For 12 crystals with the rock-salt structure, the maximum atomic spin moment and density of states near the Fermi level were computed with r2SCAN in VASP 6.6.1. The table shows them.

```
crystal  max. spin moment of an atom (μB)  DOS within 0.2 eV of the Fermi level (states/eV per atom)
TbSe                                 5.68                                                        4.6
TbTe                                 5.52                                                        3.9
ErS                                  2.44                                                        3.5
ErP                                  2.92                                                        2.5
HoTe                                 3.55                                                        2.4
FeSi                                 2.59                                                        1.0
HoBi                                 3.80                                                        0.7
HoSb                                 3.83                                                        0.5
CoH                                  1.49                                                        0.4
CrTe                                 3.95                                                        0.4
HoP                                  3.88                                                        0.1
GdP                                  6.79                                                        0.1
```

I see no clear link between the maximum atomic spin moment and the density of states near the Fermi level here.